### Density of states near the Fermi level, band gap and surface energy of films that contain nitrogen

The density of states near the Fermi level, band gap and surface energy shown here for 8 films that contain nitrogen are calculated values. VASP was used, with r2SCAN as the method.

| crystal | crystal structure | film | DOS within 0.2 eV of the Fermi level (states/eV per atom) | band gap (eV) | surface energy (J/m²) |
|---|---|---|---|---|---|
| ZrV2N3(10-10) | P-3m1 | 10.5 Å | 0.476 | 0.0 | 1.852 |
| Hf3CN2(001) | Immm | 9.6 Å | 0.414 | 0.0 | 2.801 |
| ZrTi2N3(001) | Immm | 4.6 Å | 0.494 | 0.0 | 3.186 |
| Zr3HfN4(100) | Imm2 | 7.9 Å | 0.504 | 0.0 | 2.616 |
| Ti2CN(11-20) | R-3m | 7.5 Å | 0.319 | 0.0 | 3.395 |
| Zr3HfNbN5(010) | Imm2 | 4.5 Å | 0.479 | 0.0 | 1.523 |
| ZrHf5N6(100) | C2/m | 20.3 Å | 0.302 | 0.0 | 1.648 |
| ZrHfNbN3(11-20) | P3m1 | 4.8 Å | 0.461 | 0.0 | 2.727 |

Of all crystals in the table, Zr3HfNbN5(010) has the lowest surface energy (1.523 J/m²) and Ti2CN(11-20) the highest (3.395 J/m²). In this table, density of states near the Fermi level and surface energy do not appear to be related in any clear way.